Calculated minimum direct gaps are given for 6 crystals of space group Cm that contain sulfur. The calculations used rVV10 and were run in VASP 6.6.1. All calculations used geometries relaxed beforehand with PBE+D3(BJ). The mean atomic mass requires no calculation beyond the formula of each crystal.

| crystal | mean atomic mass (u) | minimum direct gap (eV) |
|---|---|---|
| W2MoSe2S4 | 83.3 | 1.467 |
| W2MoS6 | 72.9 | 1.425 |
| Mo2SeS3 | 61.2 | 1.406 |
| WMoSe2S2 | 83.6 | 1.356 |
| Hf3SeS5 | 86.1 | 0.831 |
| Hf2SeS3 | 88.7 | 0.711 |

The largest minimum direct gap in the table belongs to W2MoSe2S4 (1.467 eV), the smallest to Hf2SeS3 (0.711 eV). Crystals with a larger minimum direct gap tend to have a lower mean atomic mass, though not in every case. The tendency does not hold for W2MoSe2S4 compared with Mo2SeS3. With a larger minimum direct gap (1.467 eV, against 1.406 eV for Mo2SeS3), W2MoSe2S4 has a higher mean atomic mass, 83.3 u against 61.2 u. A mean minimum direct gap of 1.416 eV is found for the 3 crystals that contain tungsten, and one of 0.983 eV for the rest.